# Crystals of space group P-1 that contain sulfur: lattice parameter a, band gap, lattice parameter b and density

I ran PBEsol calculations in VASP 6.6.1 on 15 crystals of space group P-1 that contain sulfur, and the table below collects their lattice parameter a, band gap, lattice parameter b and density.

```
crystal       a (Å)  band gap (eV)   b (Å)  density (g/cm³)
Nb4S5O5       5.383          0.000  6.1542              3.2
ZnH2SO5       5.102          4.430  5.1089              3.4
PdPt3Se4S4    5.533          0.603  5.6529              7.4
Sb4S5O5       5.167          0.000  5.2265              3.9
Ta2NbWS8      5.957          0.000  6.5235              6.4
Zn2NiCuS8     5.711          0.000  5.7704              4.4
TaVS5         5.548          0.000  6.8059              5.1
PdPtSe2S2     5.547          0.394  5.6511              6.9
Li4Sc2BiSbS8  6.428          1.094  7.5179              3.9
Ta4S5O5       5.617          0.000  6.0770              4.9
CuH2SO5       4.978          0.556  5.2003              3.3
Ba4Zr3HfS12   6.916          0.956  7.0601              4.8
ZnCuH4S2O10   5.003          0.594  5.2235              3.3
Sn3TeSeS2     7.794          0.000  7.8195              5.5
Ba4ZrHf3S12   6.907          1.046  7.0214              5.4
```

Across this table, knowing the band gap says little about the density.